The table below lists the minimum direct gaps of 7 crystals that contain tellurium, as calculated with PBE+D4 in CP2K. Relaxation of the crystal structures had been carried out beforehand with PBE. The mean atomic mass is included for reference. It is derived from the composition, not calculated.

\begin{tabular}{lrrr}
\hline
crystal & structure & mean atomic mass (u) & minimum direct gap (eV) \\
\hline
KNaTe & Pnma & 63 & 1.892 \\
TeO3 & R-3c & 44 & 1.045 \\
Zn4CdTe5 & I-4m2 & 101 & 0.889 \\
Zn7CdTe8 & R3m & 99 & 0.882 \\
AlInHgTe2Se2 & C2 & 108 & 0.809 \\
Cd5Te2S3 & I-4m2 & 91 & 0.429 \\
MgZnCd6Hg2Te10 & Pm & 122 & 0.238 \\
\hline
\end{tabular}

Crystals with a larger minimum direct gap tend, on the whole, to have a lower mean atomic mass. Zn4CdTe5 and Cd5Te2S3 illustrate that the relation is not strict: Zn4CdTe5 has the larger minimum direct gap of the two (0.889 eV against 0.429 eV), yet the higher mean atomic mass (101 u against 91 u).